We calculate the work function and mean nearest-neighbour distance of 11 films with (001) faces with r2SCAN in the unnamed plane-wave code, and the table below gives the results.

| crystal | crystal structure | film | work function (eV) | mean nearest-neighbour distance (Å) |
|---|---|---|---|---|
| PaC2(001) | I4/mmm | 6.1 Å | 3.998 | 1.6534 |
| SrSi2(001) | P4_332 | 6.5 Å | 3.403 | 2.6248 |
| Sn4S5(001) | I4/m | 5.5 Å | 4.772 | 2.5805 |
| AlPd8(001) | I4/mmm | 5.8 Å | 4.912 | 2.6315 |
| Ni(001) | fcc | 10.6 Å | 4.980 | 2.4266 |
| MgCu4P2(001) | P4_2/mnm | 9.3 Å | 4.874 | 2.3111 |
| Ca2InN(001) | Cmcm | 12.5 Å | 3.266 | 2.5020 |
| NiRuGe2(001) | P2_1 | 4.7 Å | 4.739 | 2.4327 |
| PtSi(001) | Pnma | 15.0 Å | 4.870 | 2.4022 |
| ZrTiAg(001) | – | 12 Å, Ti at the surface | 4.042 | 2.8980 |
| NiSi(001) | Pnma | 5.6 Å | 4.356 | 2.2297 |

The mean nearest-neighbour distance is largest for ZrTiAg(001), at 2.8980 Å, and smallest for PaC2(001), at 1.6534 Å. The work function does not follow the mean nearest-neighbour distance in any clear way in this set. SrSi2(001) and Sn4S5(001) have nearly the same mean nearest-neighbour distance (2.6248 Å and 2.5805 Å), but clearly different values of work function: 3.403 eV and 4.772 eV.